## Calculated maximum gap near the Fermi level and maximum shift of a host atom of point defects in crystals that contain oxygen

This table gives maximum gap near the Fermi level and maximum shift of a host atom for 15 point defects in crystals that contain oxygen. The values are not measured. They were calculated with PBEsol, using Quantum ESPRESSO.

```json
[
  {"crystal": "Si2CO6", "crystal structure": "C2", "defect": "Si-on-C antisite, cell of 36 atoms", "max. gap near the Fermi level (eV)": 6.1, "max. shift of a host atom (Å)": 0.23},
  {"crystal": "LiAlO2", "crystal structure": "P4_12_12", "defect": "Li vacancy, cell of 31 atoms", "max. gap near the Fermi level (eV)": 4.6, "max. shift of a host atom (Å)": 0.15},
  {"crystal": "ZrHfSi2O8", "crystal structure": "I-4m2", "defect": "O interstitial, cell of 37 atoms", "max. gap near the Fermi level (eV)": 3.8, "max. shift of a host atom (Å)": 0.73},
  {"crystal": "Li2TaNbO6", "crystal structure": "R3", "defect": "O interstitial, cell of 41 atoms", "max. gap near the Fermi level (eV)": 2.9, "max. shift of a host atom (Å)": 0.78},
  {"crystal": "Li4CrMoO8", "crystal structure": "Amm2", "defect": "Li vacancy (site 2 of 3), cell of 27 atoms", "max. gap near the Fermi level (eV)": 2.7, "max. shift of a host atom (Å)": 0.10},
  {"crystal": "Li3ClO", "crystal structure": "Pm-3m", "defect": "Cl vacancy, cell of 39 atoms", "max. gap near the Fermi level (eV)": 2.4, "max. shift of a host atom (Å)": 0.01},
  {"crystal": "Ba2ZrPbO6", "crystal structure": "Fm-3m", "defect": "Pb-on-Ba antisite, cell of 40 atoms", "max. gap near the Fermi level (eV)": 2.3, "max. shift of a host atom (Å)": 0.01},
  {"crystal": "SrTiO3", "crystal structure": "R3m", "defect": "O vacancy, cell of 34 atoms", "max. gap near the Fermi level (eV)": 2.2, "max. shift of a host atom (Å)": 0.29},
  {"crystal": "ZrTiPb2O6", "crystal structure": "Pmm2", "defect": "Ti interstitial, cell of 31 atoms", "max. gap near the Fermi level (eV)": 1.6, "max. shift of a host atom (Å)": 0.87},
  {"crystal": "TaNb2VO10", "crystal structure": "P-4", "defect": "V-on-Nb antisite, cell of 28 atoms", "max. gap near the Fermi level (eV)": 1.6, "max. shift of a host atom (Å)": 0.23},
  {"crystal": "GaCuO2", "crystal structure": "P6_3/mmc", "defect": "Cu vacancy, cell of 31 atoms", "max. gap near the Fermi level (eV)": 1.3, "max. shift of a host atom (Å)": 0.05},
  {"crystal": "GaInCu2O4", "crystal structure": "P2/m", "defect": "O vacancy (next to 1 Cu, 1 Ga and 2 In), cell of 31 atoms", "max. gap near the Fermi level (eV)": 1.3, "max. shift of a host atom (Å)": 0.46},
  {"crystal": "Na3Cr3GeO8", "crystal structure": "P2/m", "defect": "H interstitial, cell of 31 atoms", "max. gap near the Fermi level (eV)": 0.8, "max. shift of a host atom (Å)": 0.52},
  {"crystal": "MgZnCdO3", "crystal structure": "P2_1/m", "defect": "Zn-on-Mg antisite, cell of 24 atoms", "max. gap near the Fermi level (eV)": 0.7, "max. shift of a host atom (Å)": 0.03},
  {"crystal": "MgZn2CdO4", "crystal structure": "P3m1", "defect": "Mg-on-Zn antisite (site 2 of 2), cell of 32 atoms", "max. gap near the Fermi level (eV)": 0.5, "max. shift of a host atom (Å)": 0.03}
]
```

Of all crystals in the table, the Si-on-C antisite in Si2CO6 has the largest maximum gap near the Fermi level and the Mg-on-Zn antisite in MgZn2CdO4 the smallest. There is no clear trend linking the maximum gap near the Fermi level to the maximum shift of a host atom in this set of crystals.